Sulfur vacancies: maximum shift of a host atom, outward shift of the neighbours and gap between filled and empty levels

Here we collect 10 sulfur vacancies together with their maximum shift of a host atom, outward shift of the neighbours and gap between filled and empty levels. Every value was calculated with PBEsol, using VASP.

```
crystal     crystal structure                                               defect  max. shift of a host atom (Å)  mean outward shift of neighbours (Å)  gap between filled and empty levels (eV)
ZnCd2HgS4                P3m1  S vacancy (next to 1 Cd and 3 Hg), cell of 31 atoms                          0.565                                -0.267                                       0.8
ZnCd6S7                    R3            S vacancy (site 1 of 3), cell of 27 atoms                          0.583                                -0.246                                       1.8
ZnS                       R3m            S vacancy (site 5 of 5), cell of 29 atoms                          0.520                                -0.262                                       2.0
Bi2SO2                 I4/mmm                          S vacancy, cell of 24 atoms                          0.060                                 0.015                                       0.0
Cd4Se3S                  P3m1                          S vacancy, cell of 31 atoms                          0.767                                -0.196                                       1.1
NaS                     P-62m            S vacancy (site 2 of 2), cell of 35 atoms                          0.298                                -0.196                                       1.1
MgZn4SeS4                 R3m            S vacancy (site 3 of 4), cell of 29 atoms                          0.535                                -0.231                                       1.6
TiSn3S8                  R-3m           S vacancy (next to 3 Sn), cell of 23 atoms                          0.529                                 0.055                                       0.1
Pt2SnSe3S3                  –     S vacancy (site 3 of 3), sheet, cell of 26 atoms                          0.157                                -0.003                                       0.4
SnSeS                    Imma                          S vacancy, cell of 23 atoms                          0.402                                 0.097                                       0.0
```

- Crystals with a larger gap between filled and empty levels mostly have a smaller outward shift of the neighbours.
- One exception: the S vacancy in MgZn4SeS4 has a larger gap between filled and empty levels than the S vacancy in ZnCd2HgS4 (1.6 eV against 0.8 eV), while its outward shift of the neighbours is larger (-0.231 Å against -0.267 Å).
- Splitting the table in two, we find a mean outward shift of the neighbours of 0.050 Å for the 3 crystals that contain tin and of -0.198 Å for the rest.
- The outward shift of the neighbours is largest for the S vacancy in SnSeS, at 0.097 Å, and smallest for the S vacancy in ZnCd2HgS4, at -0.267 Å.